# A survey of crystals of space group P-4m2 by calculated formation energy and mean nearest-neighbour distance

The table below collects the calculated formation energy and mean nearest-neighbour distance of 7 crystals of space group P-4m2, obtained with MS2 in GPAW.

| crystal | formation energy (eV/atom) | mean nearest-neighbour distance (Å) |
|---|---|---|
| GaAlP2 | -0.59 | 2.3705 |
| Na2LiInP2 | -0.54 | 2.7095 |
| InCuSe2 | -0.39 | 2.4628 |
| CuAgCl2 | -0.31 | 2.3956 |
| GaInP2 | -0.31 | 2.4353 |
| Na2InCuP2 | -0.29 | 2.7074 |
| Ge3C | 0.54 | 2.1642 |

In this table the formation energy and the mean nearest-neighbour distance show no clear relation.